Calculations with PBEsol in VASP 6.6.1 were carried out for 9 point defects in crystals that contain barium. The resulting maximum atomic spin moment and gap between filled and empty levels are summarized in the table. The geometries used here had been obtained beforehand by relaxation with PBE.

\begin{tabular}{lrrrr}
\hline
crystal & crystal structure & defect & max. spin moment of an atom (μB) & gap between filled and empty levels (eV) \\
\hline
BaZrO3 & I4/mcm & La-doped, cell of 30 atoms & 0.17 & 0.000 \\
Ba2LaTaO6 & R-3 & 16.7\% N & 0.51 & 0.000 \\
BaSrTi2O6 & P4mm & P-doped, cell of 40 atoms & 0.30 & 0.000 \\
Ba2ZrSnO6 & Fm-3m & N-doped, cell of 40 atoms & 0.47 & 0.000 \\
BaI2 & P-62m & I vacancy (4-fold site), cell of 26 atoms & 0.03 & 0.070 \\
Ba2BiSbCl2O4 & Amm2 & Cl vacancy (21-fold site), cell of 29 atoms & 0.04 & 0.282 \\
BaF2 & fluorite & F vacancy, cell of 23 atoms & 0.03 & 0.397 \\
BaPdF4 & I4/mcm & H interstitial, cell of 25 atoms & 0.83 & 0.470 \\
BaTiO3 & Amm2 & P-doped, cell of 30 atoms & 0.32 & 0.643 \\
\hline
\end{tabular}

When the crystals are compared by maximum atomic spin moment, no consistent pattern in the gap between filled and empty levels emerges.